Calculated ionisation energy and minimum direct gap for films that contain silicon

Here we look at 12 films that contain silicon. For each one, the table gives the ionisation energy and minimum direct gap, calculated with SCAN using VASP. Before these calculations, the crystal structures had been relaxed with r2SCAN.

```
crystal         crystal structure              film  ionisation energy (eV)  minimum direct gap (eV)
SiO2(110)                  rutile            14.8 Å                     8.3                    4.648
Si2N2O(110)                Cmc2_1            18.9 Å                     6.9                    4.448
Al2SiGeO7(010)                 Cm            11.8 Å                     7.4                    3.665
TiSiO4(010)                Pmc2_1            15.3 Å                     6.8                    3.473
GeSiC2(100)                 P-4m2   4.7 Å, H-capped                     5.1                    3.231
Si4GeSn(11-20)               P3m1   6.1 Å, H-capped                     5.0                    1.688
Ge2SiN4(010)               P2_1/m             6.0 Å                     6.4                    1.643
ZrSiGe2O8(100)               Cmmm             9.3 Å                     7.2                    1.407
SiSn(010)                    Imm2  11.1 Å, H-capped                     4.7                    0.926
Si3Ge(010)                 Pmc2_1  20.1 Å, H-capped                     4.5                    0.793
Si3Sn(100)                   P2/m  17.1 Å, H-capped                     4.5                    0.635
ZrSiSe(100)                P4/nmm             7.2 Å                     4.9                    0.259
```

The minimum direct gap spans a range from 0.259 eV for ZrSiSe(100) up to 4.648 eV for SiO2(110). These are the smallest and largest values in the table. The ionisation energy and the minimum direct gap tend to go together here. In most cases, a crystal whose ionisation energy is higher also has a minimum direct gap that is larger, although there can be exceptions.

ZrSiGe2O8(100) does not follow this pattern. Its ionisation energy of 7.2 eV is higher than the 5.1 eV of GeSiC2(100), yet its minimum direct gap, 1.407 eV, is smaller than that of GeSiC2(100) (3.231 eV). We can split the table into two groups. The 5 crystals that contain oxygen have an average minimum direct gap of 3.528 eV, and the other crystals average 1.311 eV.